The following table gives shear modulus, formation energy and volume per atom for 15 crystals that contain cadmium, as calculated by UPET 0.3.1 at the PET-MAD-S 1.6 level. Unlike the other columns, mean atomic mass does not come from the calculations but from the formula.

| crystal | structure | mean atomic mass (u) | shear modulus (GPa) | formation energy (eV/atom) | volume per atom (Å³) |
|---|---|---|---|---|---|
| Rb2CdI4 | I4/mmm | 113.0 | 3.8 | −1.412 | 45.869 |
| Mg4CdSe4S | Imm2 | 55.8 | 17.7 | −1.358 | 26.074 |
| Mg3Zn4CdSe8 | P3m1 | 67.4 | 21.3 | −1.060 | 24.809 |
| Mg3Cd3Te2SeS3 | P31m | 70.0 | 16.2 | −1.033 | 27.878 |
| CaCdAsI | Pmm2 | 88.6 | 5.5 | −0.905 | 38.239 |
| Zn3Cd2Se2S3 | R3m | 67.5 | 23.1 | −0.860 | 23.045 |
| GaIn3Cd2S8 | C2 | 64.0 | 16.2 | −0.788 | 25.269 |
| ZnCd5TeSe5 | Cm | 95.8 | 16.7 | −0.736 | 28.696 |
| ZnCd2HgSe4 | Pc | 100.8 | 17.1 | −0.654 | 27.389 |
| Cd4Te2SeS | P2/m | 102.0 | 26.8 | −0.522 | 24.772 |
| Cd2SnTe3 | I4/mmm | 121.1 | 23.9 | −0.371 | 29.489 |
| CdHgTeS | P4/mmm | 118.2 | 28.0 | −0.272 | 24.743 |
| KLaCd4 | F-43m | 104.6 | 21.4 | −0.177 | 26.555 |
| LiCdCu2 | P6_3/mmc | 61.6 | 21.6 | −0.013 | 14.850 |
| CdPbP2 | R3m | 95.4 | 21.3 | 0.046 | 27.176 |

In most cases, the higher the shear modulus, the smaller the volume per atom. The tendency does not hold for Cd2SnTe3 compared with GaIn3Cd2S8. Although Cd2SnTe3 has the higher shear modulus (23.9 GPa, against 16.2 GPa for GaIn3Cd2S8), its volume per atom of 29.489 Å³ is larger than the 25.269 Å³ of GaIn3Cd2S8. Of all entries, CdHgTeS has the highest shear modulus, at 28.0 GPa, and Rb2CdI4 the lowest, at 3.8 GPa.

Calculations like these do not establish that every listed crystal can be made. Some are known only on paper.